Calculations with revPBE in SIESTA have now been completed for 12 crystals that contain oxygen, and the table presents the resulting band gaps. Unlike the other columns, the mean atomic mass was not calculated but derived from the formula.

| crystal | band gap (eV) | mean atomic mass (u) |
|---|---|---|
| LaYTi2O6 (Fm-3m) | 0.0 | 42 |
| WMoO6 (P4/mmm) | 0.0 | 47 |
| Ti3NbO8 (P6_3mc) | 0.0 | 30 |
| SnPbO3 (cubic perovskite) | 0.3 | 75 |
| TiWO5 (I4mm) | 0.7 | 45 |
| CdSi2PbO7 (C2) | 0.8 | 44 |
| ZrTi2Pb3O9 (P4/mmm) | 1.6 | 64 |
| YTaO4 (I-4m2) | 2.4 | 56 |
| BaTi2PbO6 (Imm2) | 2.6 | 54 |
| Ca4ZnO5 (I4/m) | 3.1 | 31 |
| HfGeO4 (P6_3mc) | 4.6 | 53 |
| SiO2 (I-42d) | 6.2 | 20 |

No clear relation between band gap and mean atomic mass is apparent in this table.